Computed maximum shift of a host atom and outward shift of the neighbours for carbon vacancies

The maximum shift of a host atom and outward shift of the neighbours reported here for 10 carbon vacancies are calculated values. I obtained them with SevenNet-l3i5, as implemented in SevenNet 0.13.0, and list them in the table.

```
crystal    crystal structure                                     defect  max. shift of a host atom (Å)  mean outward shift of neighbours (Å)
Si4GeC                  P3m1                C vacancy, cell of 23 atoms                          1.467                                  -1.5
WSiC2                   P3m1  C vacancy (next to 4 W), cell of 31 atoms                          0.250                                  -0.2
C                     I4/mmm                C vacancy, cell of 31 atoms                          0.178                                   0.2
In2CN                   R-3m                C vacancy, cell of 27 atoms                          0.130                                   0.1
Hf2TaNbC4               C2/m  C vacancy (site 4 of 4), cell of 31 atoms                          0.103                                   0.1
TiTaNbC3                  Pm  C vacancy (site 3 of 6), cell of 23 atoms                          0.099                                   0.1
HfTa2C3                 P2/m  C vacancy (site 3 of 4), cell of 23 atoms                          0.091                                   0.1
Zr2W2C3                  R3m  C vacancy (site 1 of 3), cell of 27 atoms                          0.080                                   0.0
ZrTa5C6                P-3m1  C vacancy (site 1 of 3), cell of 47 atoms                          0.069                                   0.1
SiC              zinc blende                C vacancy, cell of 53 atoms                          0.038                                   0.0
```

The outward shift of the neighbours and the maximum shift of a host atom show no consistent relation across these crystals. In this set, the maximum shift of a host atom is largest for the C vacancy in Si4GeC and smallest for the C vacancy in SiC, at 1.467 Å and 0.038 Å respectively.